For each of 8 crystals of space group I4/m the table gives elastic constant C13, density of states near the Fermi level and mean nearest-neighbour distance from PBEsol calculations run in VASP.

```
crystal  C13 (GPa)  DOS within 0.2 eV of the Fermi level (states/eV per atom)  mean nearest-neighbour distance (Å)
Pt4Mo          236                                                        0.9                               2.7298
Ni4W           224                                                        0.9                               2.5031
Ni4Mo          212                                                        1.0                               2.5007
NbNi4          197                                                        1.1                               2.4920
ScAu4          136                                                        0.3                               2.8679
ScAg4           98                                                        0.3                               2.8815
Zr5Se4          60                                                        0.6                               2.7549
Mg4Sc           29                                                        0.8                               3.0763
```

Crystals with a higher elastic constant C13 tend to have a smaller mean nearest-neighbour distance. Not every pair fits. Although the elastic constant C13 of Pt4Mo is higher than that of NbNi4 (236 GPa, 197 GPa), its mean nearest-neighbour distance, 2.7298 Å, is larger than the 2.4920 Å of NbNi4. No crystal in the table exceeds Pt4Mo in elastic constant C13 (236 GPa), and none falls below Mg4Sc (29 GPa).